### Computed bulk modulus and elastic constant C11 across crystals that contain lutetium

Calculated with r2SCAN in the unnamed plane-wave code, the bulk modulus and elastic constant C11 of 8 crystals that contain lutetium are collected in the table below. The mean atomic mass column is derived from each formula rather than computed.

| crystal | bulk modulus (GPa) | mean atomic mass (u) | C11 (GPa) |
|---|---|---|---|
| LuB2 (P6/mmm) | 182.49 | 65.53 | 442.30 |
| LuNbGe2O8 (I-4m2) | 206.17 | 45.09 | 364.92 |
| LuGaO3 (R3c) | 161.59 | 58.54 | 329.91 |
| Lu2Si3N4O3 (P-42_1m) | 174.41 | 44.85 | 327.93 |
| Lu2Ga8Cu (P4/mmm) | 80.48 | 88.30 | 133.27 |
| LuYCu2 (Heusler) | 79.91 | 97.74 | 132.24 |
| LuAg (CsCl type) | 81.52 | 141.42 | 118.96 |
| LuMg3 (Cu3Au type) | 43.77 | 61.97 | 44.42 |

- Of all entries, LuNbGe2O8 reaches the highest bulk modulus (206.17 GPa) and LuMg3 the lowest (43.77 GPa).
- Crystals with a higher bulk modulus mostly have a higher elastic constant C11 as well.
- LuNbGe2O8 and LuB2 run against this tendency: LuNbGe2O8 has the higher bulk modulus (206.17 GPa against 182.49 GPa), yet its elastic constant C11 is lower, 364.92 GPa against 442.30 GPa.
- The 3 crystals that contain oxygen have a mean bulk modulus of 180.72 GPa, the others one of 93.63 GPa.